Using PET-MAD-S 1.6 as implemented in UPET 0.3.1, we computed the volume per atom, formation energy and longitudinal speed of sound of 9 crystals of space group C2 that contain selenium. The table below summarizes these values.

```
crystal,volume per atom (Å³),formation energy (eV/atom),longitudinal speed of sound (km/s)
Sc4ZnCdSe8,28.95,-1.39,3.14
CaMgZn2Sn2Se8,28.72,-0.89,3.16
Ge2Se3S,27.10,-0.34,3.12
In2Ag2SeS3,25.35,-0.57,3.58
In2Au2SeS3,25.14,-0.45,2.45
In2Cu2SeS3,21.99,-0.63,4.41
Al2In2Se3S3,21.38,-0.86,5.02
Nb4P4Se3S,17.11,-0.86,5.84
Nb4P4SeS3,16.57,-0.93,6.28
```

The values of the longitudinal speed of sound span from 2.45 km/s, found for In2Au2SeS3, to 6.28 km/s, found for Nb4P4SeS3. As a rule, though not without exceptions, a higher longitudinal speed of sound goes along with a smaller volume per atom in this set. An exception is CaMgZn2Sn2Se8: its longitudinal speed of sound is higher than that of In2Au2SeS3 (3.16 km/s against 2.45 km/s), yet its volume per atom is larger (28.72 Å³ against 25.14 Å³). The longitudinal speed of sound drops steadily along In2Cu2SeS3 4.41 km/s, In2Ag2SeS3 3.58 km/s, In2Au2SeS3 2.45 km/s, in which only one element changes, each time to the next member down its group.